### Calculated distance to the site's neighbours and change in volume per atom for titanium-doped crystals that contain tungsten

PET-OMAD-S calculations in UPET supplied the distance to the site's neighbours and change in volume per atom of the 10 titanium-doped crystals that contain tungsten in the following table.

```
crystal	crystal structure	defect	mean distance to neighbours (Å)	change in volume (%)
WMoN2	P3m1	Ti-doped, cell of 32 atoms	2.15	-0.3
TaW7N8	Pm	Ti-doped, cell of 32 atoms	2.18	-0.5
TaW2N3	R32	Ti-doped, +2% biaxial strain in the (0001) plane, cell of 24 atoms	2.19	-0.7
NbV2WSi8	Pmmm	Ti-doped, cell of 24 atoms	2.61	1.3
TaWSi4	C2/m	Ti-doped, cell of 36 atoms	2.64	-0.3
W	bcc	Ti-doped, cell of 32 atoms	2.74	-0.1
Ta2RuW	P4/mmm	Ti-doped, cell of 32 atoms	2.74	-0.4
NbWMo	P3m1	Ti-doped, cell of 27 atoms	2.75	-0.5
Ta3WMo3	R3m	Ti-doped, −2.25% biaxial strain in the (0001) plane, cell of 28 atoms	2.92	-0.3
HfW2	cubic Laves	Ti-doped, cell of 24 atoms	3.14	-0.7
```

No crystal in the table exceeds Ti-doped HfW2 in distance to the site's neighbours (3.14 Å), and none falls below Ti-doped WMoN2 (2.15 Å). Ordering the crystals by change in volume per atom does not bring the distance to the site's neighbours into any recognisable order. A mean distance to the site's neighbours of 2.17 Å is found for the 3 crystals that contain nitrogen, and of 2.79 Å for the rest.